### Crystals that contain yttrium: volume per atom and minimum direct gap

6 crystals that contain yttrium listed. Their volume per atom and minimum direct gap were calculated with PBEsol, run in CP2K.

```
crystal               volume per atom (Å³)  minimum direct gap (eV)
YPtSb (half-Heusler)                  23.6                     0.28
YNbPb2O6 (P4/mmm)                     14.7                     0.97
KYHg2Cl8 (Cm)                         33.4                     2.03
YV2AlO8 (I-4)                         10.5                     2.06
YAsO4 (I4_1/amd)                      13.3                     3.49
LaYAl2O6 (Imm2)                       10.6                     4.08
```

Trend: larger volume per atom, smaller minimum direct gap. It holds for most rows, not all. Compare KYHg2Cl8 and YPtSb. KYHg2Cl8 has the larger volume per atom, 33.4 Å³ against 23.6 Å³. But its minimum direct gap is larger, 2.03 eV against 0.28 eV. Similar volume per atom, different minimum direct gap: YV2AlO8 (10.5 Å³, 2.06 eV) and LaYAl2O6 (10.6 Å³, 4.08 eV).

Not all of these crystals may be possible to make. Calculations of this kind cannot tell. Some are only known on paper.